The following table lists 6 crystals of space group R-3c that contain nitrogen together with their density, lattice parameter a and formation energy, values that were obtained from PBEsol calculations carried out in VASP. The column of mean atomic masses stands apart from the rest, as these values follow from the formula rather than from the calculations.

| crystal | density (g/cm³) | a (Å) | mean atomic mass (u) | formation energy (eV/atom) |
|---|---|---|---|---|
| NaNO3 | 2.27 | 5.114 | 17 | −1.06 |
| Ti3N2 | 5.22 | 5.139 | 34 | −1.66 |
| Hf3N2 | 13.86 | 5.524 | 113 | −1.63 |
| Zr3N2 | 7.09 | 5.601 | 60 | −1.61 |
| Zr3N | 6.75 | 5.613 | 72 | −1.04 |
| NaSe3N | 3.52 | 5.722 | 55 | 0.20 |

The largest lattice parameter a in the table is found for NaSe3N, namely 5.722 Å, and the smallest for NaNO3, namely 5.114 Å. As a rough tendency, rather than a strict rule, the lattice parameter a is larger for those crystals whose formation energy is higher.

An exception can be seen in NaNO3 compared with Hf3N2, since NaNO3 has a higher formation energy (−1.06 eV/atom as opposed to −1.63 eV/atom) but a smaller lattice parameter a (5.114 Å as opposed to 5.524 Å). The series Ti3N2 5.139 Å, Zr3N2 5.601 Å, Hf3N2 5.524 Å replaces one element by its heavier counterparts in the same group, but the lattice parameter a does not change monotonically along it.